Here the calculated lattice parameter a and formation energy are shown for 12 crystals of space group I-43m that contain gallium. The values come from PBE calculations carried out in VASP.

| crystal | a (Å) | formation energy (eV/atom) |
|---|---|---|
| Ca3Ga4Ni4 | 7.39 | -0.49 |
| Nd3Ga4Co4 | 7.41 | -0.43 |
| Sr3Ga4Ni4 | 7.59 | -0.41 |
| Ba3Ga4Ni4 | 7.77 | -0.32 |
| Nd3Mn4Ga4 | 7.65 | -0.26 |
| Sr3Ga4Co4 | 7.57 | -0.25 |
| Ca3Ga4Fe4 | 7.51 | -0.24 |
| Ho3Mn4Ga4 | 7.50 | -0.24 |
| Mg5Mn12Ga12 | 9.62 | -0.01 |
| Mg4Mn12Ga12Cd | 9.64 | 0.00 |
| Ca3Cr4Ga4 | 7.70 | 0.01 |
| YMn16Ga12 | 9.48 | 0.04 |

The lattice parameter a mostly follows the formation energy, so that a higher formation energy tends to come with a larger lattice parameter a. Ba3Ga4Ni4 and Ca3Ga4Fe4 are one counterexample. The formation energy of Ca3Ga4Fe4 (-0.24 eV/atom) is higher than that of Ba3Ga4Ni4 (-0.32 eV/atom), but the lattice parameter a of Ca3Ga4Fe4 (7.51 Å) is smaller than that of Ba3Ga4Ni4 (7.77 Å). Taken together, the 5 crystals in the table that contain manganese have a mean lattice parameter a of 8.78 Å. For the other crystals, the mean is 7.56 Å. In the series Ca3Ga4Ni4 7.39 Å, Sr3Ga4Ni4 7.59 Å, Ba3Ga4Ni4 7.77 Å, only one element changes, moving down a group of the periodic table, and the lattice parameter a rises at each step. The largest lattice parameter a in the table belongs to Mg4Mn12Ga12Cd (9.64 Å), and the smallest to Ca3Ga4Ni4 (7.39 Å).